**Table of Young's modulus, elastic constant C11, mean nearest-neighbour distance and elastic constant C12 for crystals that contain ruthenium**

What follows is a table of Young's modulus, elastic constant C11, mean nearest-neighbour distance and elastic constant C12 for 10 crystals that contain ruthenium, computed with MACE at the MACE-MPA-0 level.

```json
[
  {"crystal": "NbRu6Mo (P-6m2)", "Young's modulus (GPa)": 334, "C11 (GPa)": 455, "mean nearest-neighbour distance (Å)": 2.7124, "C12 (GPa)": 193.88},
  {"crystal": "VRu3 (Cu3Au type)", "Young's modulus (GPa)": 295, "C11 (GPa)": 362, "mean nearest-neighbour distance (Å)": 2.6920, "C12 (GPa)": 212.79},
  {"crystal": "CoNi2Ru (P3m1)", "Young's modulus (GPa)": 264, "C11 (GPa)": 377, "mean nearest-neighbour distance (Å)": 2.4953, "C12 (GPa)": 165.99},
  {"crystal": "NbCoRu2 (P4/mmm)", "Young's modulus (GPa)": 249, "C11 (GPa)": 326, "mean nearest-neighbour distance (Å)": 2.7024, "C12 (GPa)": 198.14},
  {"crystal": "ZrNiRuSi2 (I-4m2)", "Young's modulus (GPa)": 219, "C11 (GPa)": 273, "mean nearest-neighbour distance (Å)": 2.4544, "C12 (GPa)": 128.93},
  {"crystal": "FeRu2Sn (Heusler)", "Young's modulus (GPa)": 211, "C11 (GPa)": 274, "mean nearest-neighbour distance (Å)": 2.7026, "C12 (GPa)": 155.92},
  {"crystal": "TiTa2Ru3 (P4/mmm)", "Young's modulus (GPa)": 179, "C11 (GPa)": 363, "mean nearest-neighbour distance (Å)": 2.7043, "C12 (GPa)": 162.38},
  {"crystal": "MgRu2 (cubic Laves)", "Young's modulus (GPa)": 126, "C11 (GPa)": 209, "mean nearest-neighbour distance (Å)": 2.7203, "C12 (GPa)": 144.79},
  {"crystal": "BaSrRuO4 (I4mm)", "Young's modulus (GPa)": 107, "C11 (GPa)": 145, "mean nearest-neighbour distance (Å)": 2.1933, "C12 (GPa)": 78.62},
  {"crystal": "TiAgRhRu (F-43m)", "Young's modulus (GPa)": 86, "C11 (GPa)": 195, "mean nearest-neighbour distance (Å)": 2.7074, "C12 (GPa)": 147.61}
]
```

No clear trend connects the elastic constant C12 with the mean nearest-neighbour distance here. The mean nearest-neighbour distance ranges from 2.1933 Å for BaSrRuO4 up to 2.7203 Å for MgRu2.